This table gives the lattice parameter a, maximum zone-centre phonon frequency without LO shift and elastic constant C12 of 7 crystals of the CsCl type that contain gold, as obtained from PET-OMAD-S calculations carried out in UPET.

```json
[
  {"crystal": "CsAu", "a (Å)": 4.159, "max. phonon at Γ, no LO shift (cm⁻¹)": 59.83, "C12 (GPa)": 11.18},
  {"crystal": "LuAu", "a (Å)": 3.489, "max. phonon at Γ, no LO shift (cm⁻¹)": 80.49, "C12 (GPa)": 75.14},
  {"crystal": "YAu", "a (Å)": 3.547, "max. phonon at Γ, no LO shift (cm⁻¹)": 106.41, "C12 (GPa)": 69.13},
  {"crystal": "ZnAu", "a (Å)": 3.126, "max. phonon at Γ, no LO shift (cm⁻¹)": 143.22, "C12 (GPa)": 127.60},
  {"crystal": "ScAu", "a (Å)": 3.354, "max. phonon at Γ, no LO shift (cm⁻¹)": 149.89, "C12 (GPa)": 91.42},
  {"crystal": "MgAu", "a (Å)": 3.254, "max. phonon at Γ, no LO shift (cm⁻¹)": 205.24, "C12 (GPa)": 76.36},
  {"crystal": "BeAu", "a (Å)": 2.929, "max. phonon at Γ, no LO shift (cm⁻¹)": 276.94, "C12 (GPa)": 132.61}
]
```

The maximum zone-centre phonon frequency without LO shift is highest for BeAu (276.94 cm⁻¹) and lowest for CsAu (59.83 cm⁻¹). In most cases, a larger lattice parameter a goes together with a lower maximum zone-centre phonon frequency without LO shift. The trend does not hold for YAu and LuAu. Although YAu has the larger lattice parameter a of the two (3.547 Å against 3.489 Å), its maximum zone-centre phonon frequency without LO shift is higher than that of LuAu (106.41 cm⁻¹ against 80.49 cm⁻¹).